For 9 films with (100) faces, the table lists the electron affinity, ionisation energy and minimum direct gap as computed with PBE+D3(BJ). I ran all calculations in CP2K. All structures were relaxed with r2SCAN prior to the calculations reported here.

| crystal | crystal structure | film | electron affinity (eV) | ionisation energy (eV) | minimum direct gap (eV) |
|---|---|---|---|---|---|
| Mg2Ge3O8(100) | C2/m | 9.7 Å | 2.304 | 5.462 | 3.4 |
| GaAlN2(100) | P-4m2 | 14.1 Å | 3.495 | 5.620 | 2.3 |
| AlGa2N3(100) | Imm2 | 9.5 Å | 3.729 | 5.670 | 2.1 |
| SrBiClO2(100) | Cmcm | 8.5 Å | 4.154 | 5.681 | 1.5 |
| Al4GaP5(100) | Imm2 | 7.8 Å | 4.223 | 5.703 | 1.5 |
| BaCdPF(100) | P4/nmm | 13.1 Å | 2.427 | 3.575 | 1.1 |
| AlGa4As5(100) | Imm2 | 8.1 Å | 3.777 | 4.887 | 1.1 |
| Ca4P2O(100) | I4/mmm | 9.0 Å | 1.955 | 2.938 | 1.0 |
| AlGa2Sb2As(100) | Imm2 | 4.3 Å | 4.084 | 4.948 | 0.9 |

Crystals with a larger electron affinity tend to have a higher ionisation energy as well. An exception: AlGa4As5(100) has a larger electron affinity than Mg2Ge3O8(100) (3.777 eV against 2.304 eV), yet its ionisation energy of 4.887 eV is lower than the 5.462 eV of Mg2Ge3O8(100). AlGa2Sb2As(100) and GaAlN2(100) form a further counterexample. Here AlGa2Sb2As(100) has the larger electron affinity, 4.084 eV compared with 3.495 eV for GaAlN2(100), whereas its ionisation energy, 4.948 eV, is lower than the 5.620 eV found for GaAlN2(100). I find the highest ionisation energy for Al4GaP5(100) and the lowest for Ca4P2O(100), at 5.703 eV and 2.938 eV respectively. The mean ionisation energy is 4.072 eV for the 3 crystals that contain phosphorus and 5.378 eV for those that do not.